Calculated band gaps of crystals of space group Cm

The table holds calculated band gaps of 9 crystals of space group Cm. Method: r2SCAN. Program: VASP. The crystal structures were relaxed beforehand with PBEsol, a different method. The mean atomic mass comes from the formula, not from the calculations.

```
crystal        band gap (eV)  mean atomic mass (u)
Ga2In4SbAs2P3            0.2                  80.3
Mg2ZrHf2TiO10            3.8                  44.0
LaScNb2O8                3.3                  41.5
CoNiPt2                  0.0                 126.9
ZrHf5N6O3                2.3                  74.4
MgZnHg3Te5               0.5                 132.9
Ta3Nb3As2P4              0.0                  91.3
MgCd2HgS4                1.6                  72.2
AlGaIn2Se6               1.0                  80.0
```

Where the band gap is larger, the mean atomic mass is mostly lower. MgZnHg3Te5 and Ta3Nb3As2P4 break the trend. The band gap is larger for MgZnHg3Te5 (0.5 eV) than for Ta3Nb3As2P4 (0.0 eV). The mean atomic mass is higher for MgZnHg3Te5 (132.9 u) than for Ta3Nb3As2P4 (91.3 u).